# Band gap and mean nearest-neighbour distance for crystals of space group R3 that contain oxygen

This table holds 11 crystals of space group R3 that contain oxygen. Its columns give the band gap and mean nearest-neighbour distance. All values came from PBEsol calculations in VASP.

| crystal | band gap (eV) | mean nearest-neighbour distance (Å) |
|---|---|---|
| Ti2MnPdO6 | 0.000 | 1.9300 |
| MnCoSn2O6 | 0.000 | 2.0495 |
| Fe3TeO6 | 0.000 | 1.9838 |
| FeRuBiSbO6 | 0.000 | 2.0589 |
| MgHgSi2O6 | 2.069 | 1.8577 |
| NaV2HO6 | 2.187 | 1.6904 |
| AlBiO3 | 2.414 | 2.0177 |
| Y3SbO6 | 2.990 | 2.2100 |
| Sc3Ga3WO12 | 3.285 | 1.9298 |
| Lu3YO6 | 3.730 | 2.1893 |
| Li7TaO6 | 4.425 | 1.9193 |

Knowing the band gap did not help to predict the mean nearest-neighbour distance here. The two were not clearly related. Of all the crystals, Y3SbO6 reached the largest mean nearest-neighbour distance: 2.2100 Å. NaV2HO6 had the smallest mean nearest-neighbour distance: 1.6904 Å.